### Results table: density, shear modulus and transverse speed of sound of crystals of space group Fmm2

For 14 crystals of space group Fmm2, the density, shear modulus and transverse speed of sound were calculated in the unnamed plane-wave code at the PBEsol level and are listed below.

| crystal | density (g/cm³) | shear modulus (GPa) | transverse speed of sound (km/s) |
|---|---|---|---|
| Si3Ge4SnC8 | 5.22 | 150.82 | 5.4 |
| SiGe4Sn3C8 | 6.11 | 122.97 | 4.5 |
| Al3Cu2Sn | 5.72 | 52.97 | 3.0 |
| BaCuGe3 | 6.79 | 43.40 | 2.5 |
| Co2SnPb3 | 12.14 | 41.33 | 1.8 |
| Th3LaZn2 | 10.32 | 27.86 | 1.6 |
| ZnCu2SnSe2S2 | 5.28 | 27.78 | 2.3 |
| Zn2AlAgSe2S2 | 4.71 | 25.45 | 2.3 |
| CdCu2SnSe2S2 | 5.41 | 23.17 | 2.1 |
| Mg2ZnHgTe2S2 | 4.90 | 16.57 | 1.8 |
| Ga2Tl2Te3Se | 7.34 | 15.72 | 1.5 |
| In2Ag2Te3Se | 5.98 | 13.95 | 1.5 |
| Cs4Ag3AuO4 | 5.89 | 9.23 | 1.3 |
| Cs2PtH3F3 | 5.10 | 7.22 | 1.2 |

The highest transverse speed of sound in the table belongs to Si3Ge4SnC8 (5.4 km/s), the lowest to Cs2PtH3F3 (1.2 km/s). Crystals with a higher transverse speed of sound mostly have a higher shear modulus as well, though not in every case. Against the tendency, Zn2AlAgSe2S2 shows a higher transverse speed of sound than Co2SnPb3 (2.3 km/s vs. 1.8 km/s), while its shear modulus is lower (25.45 GPa vs. 41.33 GPa). The 3 crystals that contain germanium have a mean transverse speed of sound of 4.1 km/s. The others average 1.9 km/s.